## A table of band gap and electron affinity for films that contain selenium

We calculated the band gap and electron affinity for 11 films that contain selenium and collected the results in the table below. The method was PW91, and the program was GPAW 26.7.0. The structures used here came from an earlier relaxation with PBE.

\begin{tabular}{lrrrr}
\hline
crystal & crystal structure & film & band gap (eV) & electron affinity (eV) \\
\hline
MnCdSe2(11-20) & R3m & 8.6 Å & 0.47 & 4.420 \\
ZnCd3Te2Se2(010) & Cm & 11.1 Å & 1.28 & 4.182 \\
Ge2SnTe2Se(11-20) & P3m1 & 8.4 Å & 0.72 & 4.112 \\
ZrCdSeC(11-20) & P3m1 & 8.0 Å & 0.85 & 3.803 \\
Zn2TeSe(11-20) & R3m & 6.3 Å & 1.72 & 3.793 \\
MgZnSe2(11-20) & P3m1 & 8.3 Å & 2.35 & 3.786 \\
GeSn2Te2Se(010) & P2\_1/m & 4.3 Å & 0.92 & 3.688 \\
K6Au6Ge3Te4Se8(010) & – & 10 Å, Te at the surface & 1.30 & 3.676 \\
Pb3TeSe2(100) & Immm & 8.9 Å & 0.87 & 3.613 \\
ZnCd2SeS2(010) & Imm2 & 4.1 Å & 2.03 & 3.571 \\
MgZn3Se2S2(11-20) & P3m1 & 4.0 Å & 3.06 & 3.153 \\
\hline
\end{tabular}

The electron affinity and the band gap tended to move in opposite directions. Crystals whose electron affinity was larger mostly had a band gap that was smaller. The trend breaks for Zn2TeSe(11-20) and Pb3TeSe2(100). Although the electron affinity of Zn2TeSe(11-20) is larger (3.793 eV, compared with 3.613 eV for Pb3TeSe2(100)), the band gap of Zn2TeSe(11-20) is larger (1.72 eV, compared with 0.87 eV). Likewise, ZnCd3Te2Se2(010) had a larger electron affinity than ZrCdSeC(11-20) (4.182 eV versus 3.803 eV). Its band gap, however, was larger: we obtained 1.28 eV for ZnCd3Te2Se2(010) and 0.85 eV for ZrCdSeC(11-20). The electron affinity was largest for MnCdSe2(11-20) at 4.420 eV and smallest for MgZn3Se2S2(11-20) at 3.153 eV. The mean electron affinity was 3.994 eV for the 4 crystals that contain cadmium and 3.689 eV for all the others.